Listed are 9 films with (001) faces that contain indium together with their mean nearest-neighbour distance, surface energy and band gap. The numbers come from calculations with r2SCAN, run in VASP.

```
crystal,crystal structure,film,mean nearest-neighbour distance (Å),surface energy (J/m²),band gap (eV)
InN(001),rock salt,7.0 Å,2.314,0.993,0.0
In2Ni3Sb2(001),C2/m,9.9 Å,2.520,0.667,0.0
In(001),bcc,11.2 Å,3.200,0.432,0.0
MgInBr3(001),Pnma,7.6 Å,2.726,0.075,3.5
InCl(001),Cmcm,6.7 Å,2.779,0.160,2.3
InI(001),Cmcm,7.0 Å,3.158,0.166,2.2
In2AsP(001),P2_13,3.7 Å,2.520,0.341,2.0
LiInSi2O6(001),C2/c,7.6 Å,1.685,1.577,2.1
TaInO4(001),P2/c,5.2 Å,1.910,1.409,3.3
```

By and large, the mean nearest-neighbour distance and the surface energy move in opposite directions here: where the mean nearest-neighbour distance is larger, the surface energy is usually lower. In(001) runs against this trend. Its mean nearest-neighbour distance is larger than that of MgInBr3(001) (3.200 Å against 2.726 Å), yet its surface energy is higher (0.432 J/m² against 0.075 J/m²).